## The maximum gap near the Fermi level, change in volume per atom and distance to the site's neighbours of point defects in crystals that contain zinc

This section treats 6 point defects in crystals that contain zinc. The table gives their maximum gap near the Fermi level, change in volume per atom and distance to the site's neighbours, each computed with rSCAN in GPAW.

| crystal | crystal structure | defect | max. gap near the Fermi level (eV) | change in volume (%) | mean distance to neighbours (Å) |
|---|---|---|---|---|---|
| Li2ZnCdP2 | P-4m2 | 25% Pb | 0.36 | 16.50 | 2.7737 |
| MgZnTe2 | P-4m2 | 12.5% Sb | 1.48 | -0.02 | 2.7031 |
| Mg2Zn3CdS6 | P3m1 | 16.7% P | 1.49 | 0.29 | 2.3993 |
| Mg6ZnSnO8 | C2/m | 16.7% Al | 1.51 | 1.62 | 1.9197 |
| ZnS | zinc blende | 25% Ag | 2.11 | 4.13 | 2.4632 |
| Zn2SeS | P3m1 | 25% Li | 2.45 | 1.34 | 2.4657 |

Among these crystals, Li2ZnCdP2 with 25% Pb has the largest change in volume per atom, 16.50 %, and MgZnTe2 with 12.5% Sb the smallest, -0.02 %. In this table the distance to the site's neighbours and the change in volume per atom show no clear relation. Averaged over the 3 crystals that contain magnesium, the change in volume per atom is 0.63 %. For the rest of the table it is 7.32 %.